Crystals that contain oxygen: calculated density of states near the Fermi level and volume per atom

For 11 crystals that contain oxygen, the density of states near the Fermi level and volume per atom were calculated with PBE+U using VASP 6.6.1, and the values are given below. It should be kept in mind that the mean atomic mass is given by the formula alone.

\begin{tabular}{lrrr}
\hline
crystal & mean atomic mass (u) & DOS within 0.2 eV of the Fermi level (states/eV per atom) & volume per atom (Å³) \\
\hline
BaTaO3 (cubic perovskite) & 73.26 & 0.243 & 13.980 \\
WO2 (P4\_2/mnm) & 71.95 & 0.266 & 11.303 \\
CoPtO2 (R-3m) & 71.50 & 0.147 & 10.489 \\
CaCuTeO (Pmmm) & 61.81 & 0.475 & 23.009 \\
BaMoO3 (cubic perovskite) & 56.26 & 0.402 & 13.566 \\
ZnSnO2 (P-4m2) & 54.02 & 0.056 & 15.382 \\
TiWO4 (Cmmm) & 49.28 & 0.653 & 11.275 \\
Ti4TeO3 (P-6m2) & 45.88 & 0.988 & 12.860 \\
NbO2 (P4\_2/mnm) & 41.63 & 0.542 & 12.257 \\
MnCoO2 (R-3m) & 36.47 & 1.148 & 10.461 \\
VO2 (P4\_2/mnm) & 27.65 & 0.638 & 10.227 \\
\hline
\end{tabular}

A tendency is seen for the density of states near the Fermi level to fall as the mean atomic mass rises: a higher mean atomic mass mostly goes with a lower density of states near the Fermi level. This tendency is not followed by WO2 and ZnSnO2. Although WO2 has the higher mean atomic mass (71.95 u, compared with 54.02 u for ZnSnO2), its density of states near the Fermi level of 0.266 states/eV per atom is higher than the 0.056 states/eV per atom of ZnSnO2. A further exception is found for TiWO4 and NbO2: the mean atomic mass of TiWO4 is higher (49.28 u against 41.63 u), yet its density of states near the Fermi level is higher (0.653 states/eV per atom against 0.542 states/eV per atom). The density of states near the Fermi level ranges from 0.056 states/eV per atom for ZnSnO2 to 1.148 states/eV per atom for MnCoO2.